We calculated the transverse speed of sound, Poisson's ratio, density of states near the Fermi level and Young's modulus of 14 crystals that contain lutetium using PBEsol as implemented in the unnamed code. The table below collects the values.

| crystal | transverse speed of sound (km/s) | Poisson's ratio | DOS within 0.2 eV of the Fermi level (states/eV per atom) | Young's modulus (GPa) |
|---|---|---|---|---|
| LuAl2 (cubic Laves) | 3.2 | 0.1936 | 0.595 | 163.0 |
| LuTaN2 (P6_3/mmc) | 3.7 | 0.2155 | 0.024 | 474.6 |
| LuYB4C4 (P4/m) | 4.7 | 0.2175 | 0.163 | 321.8 |
| Lu3MgO (Pm-3m) | 2.5 | 0.2187 | 0.454 | 138.1 |
| LuH2 (fluorite) | 2.6 | 0.2281 | 0.191 | 160.3 |
| LiLu (CsCl type) | 1.9 | 0.2332 | 1.018 | 56.1 |
| ThLuAl6 (P-6m2) | 2.8 | 0.2637 | 0.247 | 120.8 |
| Lu2C (R-3m) | 2.0 | 0.2762 | 0.763 | 99.7 |
| LaLu (WC type) | 1.4 | 0.2839 | 1.807 | 44.9 |
| LuYCu2 (Heusler) | 2.2 | 0.2885 | 0.523 | 105.3 |
| LuS (rock salt) | 2.3 | 0.3056 | 0.404 | 132.0 |
| LuAg (CsCl type) | 1.8 | 0.3111 | 0.535 | 95.8 |
| LuCoRh (Imma) | 2.2 | 0.3171 | 1.067 | 157.0 |
| LuWO4 (Cmmm) | 2.8 | 0.3325 | 0.469 | 202.2 |

The density of states near the Fermi level and the transverse speed of sound tended to move in opposite directions in this table. One exception was LuAl2 compared with LuS. Its density of states near the Fermi level was higher, at 0.595 states/eV per atom versus 0.404 states/eV per atom, but its transverse speed of sound, at 3.2 km/s, was higher than the 2.3 km/s of LuS. A similar departure appeared when LuCoRh was set beside LuAg. Although the density of states near the Fermi level of LuCoRh was higher, at 1.067 states/eV per atom to 0.535 states/eV per atom, its transverse speed of sound was higher, at 2.2 km/s against 1.8 km/s. Among these crystals, LaLu had the highest density of states near the Fermi level, at 1.807 states/eV per atom, and LuTaN2 the lowest, at 0.024 states/eV per atom.